Crystals of space group Fd-3m that contain tellurium and their formation energies

The formation energies shown here for 10 crystals of space group Fd-3m that contain tellurium were not measured but calculated, with PBEsol as implemented in GPAW 26.7.0. Unlike the other columns, the mean atomic mass was derived from the formula of each crystal rather than calculated.

```
crystal,formation energy (eV/atom),mean atomic mass (u)
LiSbTe2,-0.441,96
GeSnTe2,-0.182,112
HfTe2,-0.784,145
Ga3Te4,-0.171,103
TiTe2,-0.665,101
Al3Te4,-0.308,84
SnTe2,-0.090,125
ZrTe2,-0.852,115
LiInTe2,-0.511,94
In3Te4,-0.204,122
```

No clear relation between the mean atomic mass and the formation energy was evident in this table.